Crystals of space group Pmm2, calculated density of states near the Fermi level and Fermi velocity

For 7 crystals of space group Pmm2, density of states near the Fermi level and Fermi velocity were calculated with PBEsol, using PySCF 2.15.1.

| crystal | DOS within 0.2 eV of the Fermi level (states/eV per atom) | mean Fermi velocity (×10⁵ m/s) |
|---|---|---|
| TaGeSnC | 0.487 | 4.92 |
| Ni2SiGe | 0.309 | 5.83 |
| GeSnPbC | 0.315 | 7.08 |
| GeSn2C | 0.289 | 7.78 |
| SnGeSiC | 0.287 | 8.38 |
| Au3Sb | 0.298 | 8.69 |
| Ag3Sb | 0.275 | 9.44 |

Density of states near the Fermi level ranges from 0.275 states/eV per atom for Ag3Sb to 0.487 states/eV per atom for TaGeSnC. A lower density of states near the Fermi level is mostly found in crystals whose Fermi velocity is higher. Compare GeSnPbC and Ni2SiGe: the Fermi velocity is higher for GeSnPbC (7.08 ×10⁵ m/s, against 5.83 ×10⁵ m/s), but the density of states near the Fermi level is higher (0.315 states/eV per atom, against 0.309 states/eV per atom).